## The Poisson's ratio, density, bulk modulus and elastic constant C44 of crystals that contain silicon

For this exercise, the Poisson's ratio, density, bulk modulus and elastic constant C44 of 13 crystals that contain silicon were calculated with MACE-MPA-0, using MACE, and collected in the table below.

| crystal | structure | Poisson's ratio | density (g/cm³) | bulk modulus (GPa) | C44 (GPa) |
|---|---|---|---|---|---|
| Pd2SiGe | Pmm2 | 0.348 | 8.69 | 122.8 | 52.15 |
| LaCrSi | P4/nmm | 0.363 | 5.76 | 54.6 | 5.98 |
| ZnAg2SiSe4 | I-4 | 0.374 | 5.21 | 49.2 | 14.54 |
| ZnPt5Si | P4/mmm | 0.348 | 16.46 | 194.1 | 64.16 |
| NiWSi2 | P4/mmm | 0.389 | 9.72 | 251.9 | 52.76 |
| Cd2MoSiO6 | Fm-3m | 0.385 | 6.63 | 196.4 | 47.01 |
| Si6GeSn | R3m | 0.286 | 3.33 | 76.6 | 34.86 |
| TaSi2SbO8 | I-4m2 | 0.348 | 5.79 | 195.4 | 60.52 |
| Pd3Ru3Si2Ge | P-6 | 0.351 | 9.73 | 185.8 | 107.18 |
| Ta2Nb2SiC3 | R3m | 0.323 | 9.97 | 236.8 | 78.62 |
| HgSiBiN | P3m1 | 0.385 | 8.01 | 50.4 | 11.02 |
| SiGeS4 | I-4 | 0.224 | 2.61 | 23.0 | 22.14 |
| TiNb2SiC4 | P3m1 | 0.366 | 4.96 | 154.4 | 46.54 |

When the crystals were compared by elastic constant C44 and by density, a higher elastic constant C44 was mostly matched by a higher density. For TiNb2SiC4 compared with HgSiBiN, the tendency was reversed. The elastic constant C44 was 46.54 GPa against 11.02 GPa, while the density was 4.96 g/cm³ against 8.01 g/cm³, so TiNb2SiC4 had the higher elastic constant C44 and still the lower density. Reading down the column, we found the highest density for ZnPt5Si (16.46 g/cm³) and the lowest density for SiGeS4 (2.61 g/cm³).